**Crystals of space group I4/m compared by mean nearest-neighbour distance and formation energy**

For each of 11 crystals of space group I4/m the table gives mean nearest-neighbour distance and formation energy from r2SCAN calculations run in VASP.

```
crystal    mean nearest-neighbour distance (Å)  formation energy (eV/atom)
Ca2ZrSnO6                                2.133                     −3.0336
Sr2HfPbO6                                2.180                     −2.8364
ZrTiPb2O6                                2.122                     −2.6522
Ca2ZnMoO6                                2.025                     −2.5897
ZrHf4N5                                  2.239                     −1.9904
Hf5P4C                                   2.429                     −1.2764
Ni4W                                     2.510                     −0.0601
Ti5Te4                                   2.796                     −0.7716
Sr2NbSnO6                                2.139                     −2.7518
Ba5TeSe4                                 3.299                     −2.3213
Co2NiPt12                                2.714                     −0.0783
```

Of all entries, Ni4W reaches the highest formation energy, −0.0601 eV/atom, while Ca2ZrSnO6 has the lowest formation energy, −3.0336 eV/atom. On the whole, the formation energy is higher for crystals whose mean nearest-neighbour distance is larger. Not every pair fits. Although the mean nearest-neighbour distance of Sr2HfPbO6 is larger than that of Ca2ZnMoO6 (2.180 Å, 2.025 Å), its formation energy, −2.8364 eV/atom, is lower than the −2.5897 eV/atom of Ca2ZnMoO6. Crystals that contain oxygen (5 in the table) average −2.7727 eV/atom in formation energy, while the others average −1.0830 eV/atom.